Calculations with r2SCAN+rVV10 in VASP give the volume per atom and formation energy of 13 crystals that contain nitrogen, collected in the table.

| crystal | structure | volume per atom (Å³) | formation energy (eV/atom) |
|---|---|---|---|
| TaN | P-62m | 11.36 | -1.44 |
| YAl3N4 | Pmmm | 10.02 | -1.40 |
| YScAlInN4 | P2/m | 11.65 | -1.36 |
| Ta2N | R-3m | 13.31 | -0.90 |
| Ga2BN3 | Amm2 | 11.53 | -0.63 |
| GaB5AsN5 | P3m1 | 9.46 | -0.35 |
| Ge3N4 | P6_3/m | 12.53 | -0.23 |
| B3PN2 | P-6m2 | 11.40 | -0.16 |
| Ga6AsN5 | R32 | 15.12 | -0.13 |
| Ga2PN | Amm2 | 16.77 | -0.05 |
| Ga2IN | P-6m2 | 21.46 | -0.03 |
| Au4BrN | P-43m | 22.43 | 0.52 |
| Al2B2AsN3 | P-6m2 | 15.90 | 1.25 |

Crystals with a higher formation energy tend to have a larger volume per atom as well. Compared with Ta2N, B3PN2 has a higher formation energy, -0.16 eV/atom against -0.90 eV/atom, and nevertheless a smaller volume per atom, 11.40 Å³ against 13.31 Å³. With 22.43 Å³, Au4BrN shows the largest volume per atom. GaB5AsN5 shows the smallest, with 9.46 Å³.